Below we give the net spin moments per atom for 10 crystals that contain iron, as calculated with optB86b-vdW in VASP. The crystal structures come from a prior relaxation with PBE. The mean atomic mass column reflects the composition only and is not a result of the calculations.

\begin{tabular}{lrrr}
\hline
crystal & structure & mean atomic mass (u) & net moment per atom (μB) \\
\hline
LaFe4As12 & Im-3 & 74 & 0.049 \\
MgFeO2 & R-3m & 28 & 1.000 \\
FeBrCl & P4/nmm & 57 & 1.335 \\
LaFe4Sb12 & Im-3 & 107 & 0.064 \\
CrAlFeSb & P2\_1 & 64 & 0.979 \\
Fe3Co4Pd5 & Pmmm & 78 & 1.455 \\
FeBC & P6\_3mc & 26 & 0.857 \\
CrGa2Fe & P4/mmm & 62 & 0.000 \\
Fe3CoB2 & Fmm2 & 41 & 1.035 \\
Fe3Co4Ni5 & Pmmm & 58 & 1.466 \\
\hline
\end{tabular}

We find no clear trend linking the mean atomic mass to the net spin moment per atom across these crystals.